## Calculated values of cohesive energy and bulk modulus, crystals of two elements

This table collects calculated cohesive energy and bulk modulus for 8 crystals of two elements. The calculations used PBE and were carried out in the unnamed code. The mean atomic mass is computed from the formula and is not an output of the calculations.

| crystal | structure | mean atomic mass (u) | cohesive energy (eV/atom) | bulk modulus (GPa) |
|---|---|---|---|---|
| TaP | I4_1md | 106.0 | 6.8 | 203 |
| MoP | P-6m2 | 63.5 | 5.6 | 215 |
| CoSb | NiAs type | 90.3 | 4.0 | 133 |
| InN | zinc blende | 64.4 | 3.7 | 122 |
| AlSb | zinc blende | 74.4 | 3.1 | 49 |
| ZnSe | F-43m | 72.2 | 2.6 | 57 |
| BiTe | R-3m | 168.3 | 2.5 | 40 |
| SeS | Fm-3m | 55.5 | 2.5 | 77 |

Ranked by bulk modulus, the crystals largely follow the same ranking in cohesive energy, but the match is not exact. The tendency does not hold for SeS and AlSb. Although SeS has a higher bulk modulus (77 GPa against 49 GPa), its cohesive energy is lower (2.5 eV/atom against 3.1 eV/atom). The bulk modulus ranges from 40 GPa for BiTe to 215 GPa for MoP.